What follows is a table of 14 crystals that contain molybdenum with their maximum zone-centre phonon frequency without LO shift and formation energy, each value calculated with PET-MAD-S 1.6+D3(BJ) in UPET 0.3.1.

| crystal | structure | max. phonon at Γ, no LO shift (cm⁻¹) | formation energy (eV/atom) |
|---|---|---|---|
| MoSnS4 | I-4 | 426 | -0.41 |
| MoTeSe | Pmn2_1 | 305 | -0.45 |
| W2Mo2Te5S3 | Pm | 376 | -0.47 |
| Li2Mo6P3Cl3 | Pm | 404 | -0.53 |
| WMoTe2S2 | Cm | 390 | -0.55 |
| WMoTeSe3 | Pmc2_1 | 326 | -0.55 |
| MoSnS4 | P-6m2 | 412 | -0.59 |
| Mo2TeSe3 | Imm2 | 348 | -0.63 |
| Mo4Te2Se3S3 | Pm | 408 | -0.73 |
| WMoSe2S2 | P-6m2 | 426 | -0.87 |
| W2MoSeS5 | Cm | 424 | -0.97 |
| NbReMo2S8 | Imm2 | 440 | -1.05 |
| MoGeN2F4 | Amm2 | 1211 | -1.64 |
| MoSiN2F4 | Amm2 | 1235 | -2.06 |

The maximum zone-centre phonon frequency without LO shift and the formation energy broadly run against each other here, so that a higher maximum zone-centre phonon frequency without LO shift usually comes with a lower formation energy. Not every pair fits, though. MoSnS4 (I-4) has a maximum zone-centre phonon frequency without LO shift of 426 cm⁻¹ and Mo2TeSe3 one of 348 cm⁻¹, so MoSnS4 (I-4) is the one with the higher maximum zone-centre phonon frequency without LO shift, and still its formation energy of -0.41 eV/atom is higher than the -0.63 eV/atom of Mo2TeSe3. Of all the crystals in the table, MoSiN2F4 has the highest maximum zone-centre phonon frequency without LO shift, at 1235 cm⁻¹, while MoTeSe has the lowest, at 305 cm⁻¹.